This table gives the density, mean nearest-neighbour distance and minimum direct gap of 6 crystals that contain phosphorus, as obtained from SCAN calculations carried out in VASP 6.6.1. Unlike the other columns, the mean atomic mass does not come from the calculations but simply from the formula.

| crystal | structure | density (g/cm³) | mean atomic mass (u) | mean nearest-neighbour distance (Å) | minimum direct gap (eV) |
|---|---|---|---|---|---|
| Ga2AsP | P-4m2 | 4.75 | 61 | 2.3936 | 1.4 |
| Al3Ga4As6P | R3m | 4.45 | 60 | 2.4315 | 1.1 |
| B5SbAs2P2 | Imm2 | 4.73 | 39 | 2.0439 | 0.6 |
| GaIn2SbP2 | Imm2 | 5.07 | 81 | 2.4742 | 0.5 |
| Al6As3P2N | P3m1 | 3.24 | 39 | 2.2754 | 0.5 |
| Ga2In2As3P | P3m1 | 5.23 | 78 | 2.4811 | 0.3 |

The mean nearest-neighbour distance is largest for Ga2In2As3P (2.4811 Å) and smallest for B5SbAs2P2 (2.0439 Å). In most cases, a higher mean atomic mass goes together with a larger mean nearest-neighbour distance. The trend does not hold for Ga2AsP and Al3Ga4As6P. Although Ga2AsP has the higher mean atomic mass of the two (61 u against 60 u), its mean nearest-neighbour distance is smaller than that of Al3Ga4As6P (2.3936 Å against 2.4315 Å).